### Computed outward shift of the neighbours and gap between filled and empty levels of selected point defects in crystals that contain gallium

The outward shift of the neighbours and gap between filled and empty levels of 9 point defects in crystals that contain gallium were computed with VASP, using r2SCAN+D3(BJ), and are shown in the following table.

\begin{tabular}{lrrrr}
\hline
crystal & crystal structure & defect & mean outward shift of neighbours (Å) & gap between filled and empty levels (eV) \\
\hline
GaGeTe & R-3m & Te-on-Ge antisite, cell of 24 atoms & 0.31 & 0.00 \\
GaInSe2 & P-3m1 & Ga vacancy, cell of 31 atoms & -0.54 & 0.00 \\
Ga4TeSe2S & P3m1 & S-on-Ga antisite (site 3 of 4), cell of 32 atoms & 0.21 & 0.00 \\
Ga8Te2Se3S3 & P1 & Ga vacancy (site 5 of 8), cell of 31 atoms & -0.24 & 0.00 \\
NbGaSe2S2 & Pm & Ga vacancy, cell of 23 atoms & -0.17 & 0.29 \\
Ga2TeSe & P6\_3mc & Se vacancy, cell of 31 atoms & -0.09 & 0.32 \\
Ga4TeSe3 & P3m1 & Se vacancy (site 2 of 3), cell of 31 atoms & -0.14 & 0.42 \\
Ga7InTe3Se5 & P3m1 & Te-on-Se antisite (site 1 of 5), cell of 48 atoms & 0.10 & 0.66 \\
GaInS2 & P6\_3mc & In-on-Ga antisite, cell of 32 atoms & 0.14 & 1.52 \\
\hline
\end{tabular}

No crystal in the table exceeds the outward shift of the neighbours of the Te-on-Ge antisite in GaGeTe, which is 0.31 Å, and none falls below that of the Ga vacancy in GaInSe2, which is −0.54 Å. In this table, the gap between filled and empty levels and the outward shift of the neighbours show no clear relation.